For 17 crystals of space group R3m I ran PET-MAD-S 1.6+D3(BJ) calculations in UPET. The table shows the resulting volume per atom, maximum zone-centre phonon frequency without LO shift and minimum optical phonon frequency.

```json
[
  {"crystal": "SrTiO3", "volume per atom (Å³)": 11.8, "max. phonon at Γ, no LO shift (cm⁻¹)": 534.7, "min. optical phonon at Γ (cm⁻¹)": 58},
  {"crystal": "ZnSnN2", "volume per atom (Å³)": 13.4, "max. phonon at Γ, no LO shift (cm⁻¹)": 666.5, "min. optical phonon at Γ (cm⁻¹)": 96},
  {"crystal": "SrHfO3", "volume per atom (Å³)": 13.8, "max. phonon at Γ, no LO shift (cm⁻¹)": 599.6, "min. optical phonon at Γ (cm⁻¹)": 26},
  {"crystal": "SrZrO3", "volume per atom (Å³)": 14.2, "max. phonon at Γ, no LO shift (cm⁻¹)": 574.4, "min. optical phonon at Γ (cm⁻¹)": 26},
  {"crystal": "SiPbN2", "volume per atom (Å³)": 15.0, "max. phonon at Γ, no LO shift (cm⁻¹)": 947.5, "min. optical phonon at Γ (cm⁻¹)": 129},
  {"crystal": "B7Sb4P3", "volume per atom (Å³)": 15.0, "max. phonon at Γ, no LO shift (cm⁻¹)": 790.3, "min. optical phonon at Γ (cm⁻¹)": 60},
  {"crystal": "YInN2", "volume per atom (Å³)": 16.9, "max. phonon at Γ, no LO shift (cm⁻¹)": 571.5, "min. optical phonon at Γ (cm⁻¹)": 82},
  {"crystal": "AgBiPCl", "volume per atom (Å³)": 23.1, "max. phonon at Γ, no LO shift (cm⁻¹)": 295.0, "min. optical phonon at Γ (cm⁻¹)": 52},
  {"crystal": "GaSe", "volume per atom (Å³)": 24.4, "max. phonon at Γ, no LO shift (cm⁻¹)": 304.7, "min. optical phonon at Γ (cm⁻¹)": 58},
  {"crystal": "CdHg4S5", "volume per atom (Å³)": 25.6, "max. phonon at Γ, no LO shift (cm⁻¹)": 287.7, "min. optical phonon at Γ (cm⁻¹)": 16},
  {"crystal": "GaAgTeS", "volume per atom (Å³)": 25.9, "max. phonon at Γ, no LO shift (cm⁻¹)": 388.9, "min. optical phonon at Γ (cm⁻¹)": 41},
  {"crystal": "AlInSbAs", "volume per atom (Å³)": 28.4, "max. phonon at Γ, no LO shift (cm⁻¹)": 353.6, "min. optical phonon at Γ (cm⁻¹)": 43},
  {"crystal": "GaAlSb2", "volume per atom (Å³)": 28.8, "max. phonon at Γ, no LO shift (cm⁻¹)": 323.5, "min. optical phonon at Γ (cm⁻¹)": 44},
  {"crystal": "InBiTeSe2", "volume per atom (Å³)": 28.9, "max. phonon at Γ, no LO shift (cm⁻¹)": 178.6, "min. optical phonon at Γ (cm⁻¹)": 31},
  {"crystal": "SiPbAs2", "volume per atom (Å³)": 29.1, "max. phonon at Γ, no LO shift (cm⁻¹)": 441.2, "min. optical phonon at Γ (cm⁻¹)": 47},
  {"crystal": "Bi2TeSeS", "volume per atom (Å³)": 29.4, "max. phonon at Γ, no LO shift (cm⁻¹)": 201.3, "min. optical phonon at Γ (cm⁻¹)": 38},
  {"crystal": "AlIn4Sb5", "volume per atom (Å³)": 33.3, "max. phonon at Γ, no LO shift (cm⁻¹)": 312.6, "min. optical phonon at Γ (cm⁻¹)": 27}
]
```

I get the largest volume per atom for AlIn4Sb5, 33.3 Å³, and the smallest volume per atom for SrTiO3, 11.8 Å³. I see a tendency for a larger volume per atom to come with a lower maximum zone-centre phonon frequency without LO shift, with a few entries that don't follow it. I'd point to SiPbAs2 and AgBiPCl as one exception. The volume per atom is 29.1 Å³ for SiPbAs2 and 23.1 Å³ for AgBiPCl, while the maximum zone-centre phonon frequency without LO shift is 441.2 cm⁻¹ for SiPbAs2 and 295.0 cm⁻¹ for AgBiPCl, so the maximum zone-centre phonon frequency without LO shift of SiPbAs2 is higher despite its larger volume per atom.